The table lists 11 crystals that contain sulfur. For each, it gives the maximum zone-centre phonon frequency without LO shift, elastic constant C11, elastic constant C33 and formation energy. The values were calculated with MACE-MPA-0 in MACE 0.3.16.

```
crystal             max. phonon at Γ, no LO shift (cm⁻¹)  C11 (GPa)  C33 (GPa)  formation energy (eV/atom)
Al3GaS6 (R3)                                      360.85      159.6        163                      −0.873
LaCuPS (P4/nmm)                                   304.84      128.4        134                      −1.071
Sr3SO2 (P-3m1)                                    371.60      113.0        116                      −2.518
Zn6TeSe3S2 (P3m1)                                 296.09       88.6        112                      −0.683
Ta3Fe3S8 (R-3m)                                   344.86      108.1        110                      −0.606
MgSnS2 (P4/mmm)                                   181.64       84.8         90                      −0.785
Hg5Se2S3 (R3m)                                    247.53       62.2         76                      −0.163
MgPbS2 (P3m1)                                     288.05       52.9         71                      −0.857
InSnPS6 (R3)                                      367.20       95.3         71                      −0.164
TiSnS (P3m1)                                      302.30       98.0         53                      −0.660
Cs2Zn3SN2 (P6/mmm)                                716.26       55.2         34                      −0.099
```

Of all the crystals, Cs2Zn3SN2 reached the highest formation energy: −0.099 eV/atom. Sr3SO2 had the lowest formation energy: −2.518 eV/atom. Elastic constant C33 and formation energy tended to move in opposite directions. A higher elastic constant C33 usually came with a lower formation energy. The tendency failed for Ta3Fe3S8 and MgPbS2. Ta3Fe3S8 had a higher elastic constant C33 (110 GPa against 71 GPa). But its formation energy of −0.606 eV/atom was higher than the −0.857 eV/atom of MgPbS2.